**Calculated formation energy and mean nearest-neighbour distance for crystals that contain silicon**

Here are calculated values for 11 crystals that contain silicon, covering formation energy and mean nearest-neighbour distance, obtained with PBE using GPAW.

\begin{tabular}{lrrr}
\hline
crystal & structure & formation energy (eV/atom) & mean nearest-neighbour distance (Å) \\
\hline
Si4GeSn2C5 & Pm & 0.31 & 1.978 \\
Si3Ge5Sn2C10 & C2 & 0.32 & 1.981 \\
Si4C & Cm & 0.14 & 2.049 \\
CoNiSiGe & Pmn2\_1 & -0.38 & 2.310 \\
CoSi2 & I4/mmm & -0.10 & 2.345 \\
Ni7PdSiGe7 & Pm & -0.34 & 2.362 \\
HfCoPt2Si4 & Pm & -0.47 & 2.436 \\
LiCu3Si2 & P-3m1 & 0.14 & 2.436 \\
HfPdRuSi2 & I-4m2 & -0.68 & 2.479 \\
Si3Ge5Sn2 & P3m1 & 0.09 & 2.494 \\
Pd6Si2Ge & P-6 & -0.64 & 2.503 \\
\hline
\end{tabular}

Of all the entries, Pd6Si2Ge shows the largest mean nearest-neighbour distance (2.503 Å) and Si4GeSn2C5 the smallest (1.978 Å). As a rough rule in this table, the formation energy is lower for crystals whose mean nearest-neighbour distance is larger, although not every pair follows it. One pair that goes against the trend is LiCu3Si2 and CoNiSiGe. The mean nearest-neighbour distance is 2.436 Å for LiCu3Si2 and 2.310 Å for CoNiSiGe, while the formation energy is 0.14 eV/atom and -0.38 eV/atom, so the formation energy of LiCu3Si2 is higher despite its larger mean nearest-neighbour distance. The same happens with Si3Ge5Sn2 and HfCoPt2Si4, where Si3Ge5Sn2 has a larger mean nearest-neighbour distance of 2.494 Å against 2.436 Å for HfCoPt2Si4 and still ends up with a higher formation energy, 0.09 eV/atom as opposed to -0.47 eV/atom. For HfPdRuSi2 and Si3Ge5Sn2 the mean nearest-neighbour distance is practically the same (2.479 Å and 2.494 Å), whereas the formation energy comes out at -0.68 eV/atom and 0.09 eV/atom respectively.